## Minimum direct gap, ionisation energy and electron affinity across sheets that contain selenium

Here are 9 sheets that contain selenium with their minimum direct gap, ionisation energy and electron affinity. The values come from HSE06@PBE calculations run in GPAW. Structural relaxation was done separately, with r2SCAN+rVV10, before any of these values were calculated.

\begin{tabular}{lrrrr}
\hline
crystal & form & minimum direct gap (eV) & ionisation energy (eV) & electron affinity (eV) \\
\hline
Sn2SeS & single layer & 2.036 & 4.842 & 3.058 \\
Sn2TeSe & single layer & 1.273 & 4.446 & 3.174 \\
Ge2TeSe & 2 layers & 1.192 & 4.467 & 3.276 \\
SnSe & 3 layers & 1.606 & 4.692 & 3.475 \\
WMoTe3Se & 2 layers & 1.496 & 5.014 & 3.587 \\
GeSnSeS & single layer & 1.820 & 5.000 & 3.607 \\
MoSe2 & 5 layers & 1.859 & 5.120 & 3.727 \\
BiSb5Te6Se3 & 2 layers & 0.783 & 5.028 & 4.277 \\
Ge2Sb2Se5 & 2 layers & 0.547 & 5.097 & 4.550 \\
\hline
\end{tabular}

- Going up in electron affinity, the ionisation energy mostly goes up as well: a larger electron affinity tends to come with a higher ionisation energy.
- A case that breaks the pattern is Ge2TeSe. Its electron affinity is larger than that of Sn2SeS (3.276 eV vs. 3.058 eV), and still its ionisation energy is lower, 4.467 eV against 4.842 eV for Sn2SeS.
- The highest ionisation energy here belongs to MoSe2, at 5.120 eV. The lowest ionisation energy belongs to Sn2TeSe, at 4.446 eV.